Crystals of space group Pmm2 that contain oxygen compared by band gaps

I run WC calculations in GPAW for 16 crystals of space group Pmm2 that contain oxygen, and the table shows the resulting band gaps. For the structures, I rely on relaxations done with PBEsol before the present calculations. The column with the mean atomic mass needs no calculation beyond the formula.

```json
[
  {"crystal": "VAuSeO", "mean atomic mass (u)": 85.7, "band gap (eV)": 0.000},
  {"crystal": "HfTiPb2O6", "mean atomic mass (u)": 73.7, "band gap (eV)": 2.269},
  {"crystal": "NbPb2AsO6", "mean atomic mass (u)": 67.8, "band gap (eV)": 0.000},
  {"crystal": "Ba2LaCu2BiO7", "mean atomic mass (u)": 66.3, "band gap (eV)": 0.000},
  {"crystal": "VAgSeO", "mean atomic mass (u)": 63.4, "band gap (eV)": 0.000},
  {"crystal": "Ba2LaInCu2O7", "mean atomic mass (u)": 59.0, "band gap (eV)": 0.000},
  {"crystal": "Sr2NbBiO6", "mean atomic mass (u)": 57.3, "band gap (eV)": 1.333},
  {"crystal": "NaZr2BiO6", "mean atomic mass (u)": 51.0, "band gap (eV)": 3.122},
  {"crystal": "BaSrZr2O6", "mean atomic mass (u)": 50.3, "band gap (eV)": 3.214},
  {"crystal": "SrTi2PbO6", "mean atomic mass (u)": 48.7, "band gap (eV)": 2.052},
  {"crystal": "Sr2NbSbO6", "mean atomic mass (u)": 48.6, "band gap (eV)": 0.499},
  {"crystal": "LiInSn2O6", "mean atomic mass (u)": 45.5, "band gap (eV)": 0.909},
  {"crystal": "Zr2HfTiO8", "mean atomic mass (u)": 44.7, "band gap (eV)": 2.323},
  {"crystal": "KYSO", "mean atomic mass (u)": 44.0, "band gap (eV)": 1.534},
  {"crystal": "TiAlSb2O6", "mean atomic mass (u)": 41.4, "band gap (eV)": 0.000},
  {"crystal": "Ti2TaVO8", "mean atomic mass (u)": 38.0, "band gap (eV)": 0.000}
]
```

Averaged over the crystals that contain zirconium, 3 in all, the band gap is 2.886 eV. For the rest it is 0.661 eV. I see no clear relation between the band gap and the mean atomic mass in this table.